# Elastic constant C44 and shear modulus of crystals of three elements

Here are 10 crystals of three elements. We calculated their elastic constant C44 and shear modulus with CHGNet 0.3.0, using the chgnet package. Don't count the mean atomic mass as a result. It comes from the formula alone.

| crystal | structure | C44 (GPa) | shear modulus (GPa) | mean atomic mass (u) |
|---|---|---|---|---|
| MnNiSb | half-Heusler | 24 | 25 | 78.5 |
| SrCdO2 | P4/mmm | 10 | 28 | 58.0 |
| HfGeO4 | I-4m2 | 14 | 31 | 52.5 |
| SrCuO2 | P4/mmm | 41 | 52 | 45.8 |
| SrZrO3 | cubic perovskite | 45 | 63 | 45.4 |
| MoTe2O9 | P4/mmm | 51 | 97 | 41.3 |
| MnNi2O3 | P-3m1 | 52 | 48 | 36.7 |
| MgCo2O3 | P3m1 | 19 | 22 | 31.7 |
| Cr3NiO6 | R3 | 67 | 54 | 31.1 |
| Na2NiF6 | Fm-3m | 14 | 13 | 24.3 |

For the elastic constant C44, the two ends are Cr3NiO6 at 67 GPa and SrCdO2 at 10 GPa. Now compare the shear modulus with the elastic constant C44. A higher shear modulus mostly comes with a higher elastic constant C44. But look at SrCdO2 and MgCo2O3. SrCdO2 has the higher shear modulus, 28 GPa against 22 GPa. Yet its elastic constant C44 is lower: 10 GPa against 19 GPa. Same thing with HfGeO4 and MnNiSb. Look at shear modulus first. HfGeO4 is at 31 GPa and MnNiSb is at 25 GPa, so HfGeO4 has the higher shear modulus. Now elastic constant C44. HfGeO4 is at 14 GPa and MnNiSb is at 24 GPa. So the elastic constant C44 of HfGeO4 is lower.